**Crystals of two elements compared by minimum direct gaps**

The table lists minimum direct gaps for 11 crystals of two elements, calculated at the RPBE level with SIESTA. The calculations use structures previously relaxed with PBE. The mean atomic mass is not a calculated result but follows from the formula.

\begin{tabular}{lrrr}
\hline
crystal & structure & minimum direct gap (eV) & mean atomic mass (u) \\
\hline
Si3N4 & P6\_3/m & 4.35 & 20.0 \\
SiC & R3m & 3.01 & 20.0 \\
Ga2O3 & C2/m & 2.05 & 37.5 \\
ZrO2 & P2\_1/c & 3.62 & 41.1 \\
AlAs & wurtzite & 1.85 & 51.0 \\
Zn3P2 & Ia-3 & 0.64 & 51.6 \\
SiGe2 & P-6m2 & 0.29 & 57.8 \\
Ta2O5 & Cmmm & 2.75 & 63.1 \\
GaAs & wurtzite & 0.34 & 72.3 \\
Cd3P2 & Ia-3 & 0.20 & 79.8 \\
Hf3N4 & Fd-3m & 1.14 & 84.5 \\
\hline
\end{tabular}

Among these crystals, Si3N4 shows the largest minimum direct gap and Cd3P2 the smallest, with 4.35 eV and 0.20 eV. A larger minimum direct gap tends to go with a lower mean atomic mass.

Hf3N4 and SiGe2 run against this trend. The minimum direct gap of Hf3N4 is larger (1.14 eV against 0.29 eV), but its mean atomic mass is higher (84.5 u against 57.8 u). Crystals that contain oxygen (3 in total) average 2.81 eV in minimum direct gap, the others 1.48 eV.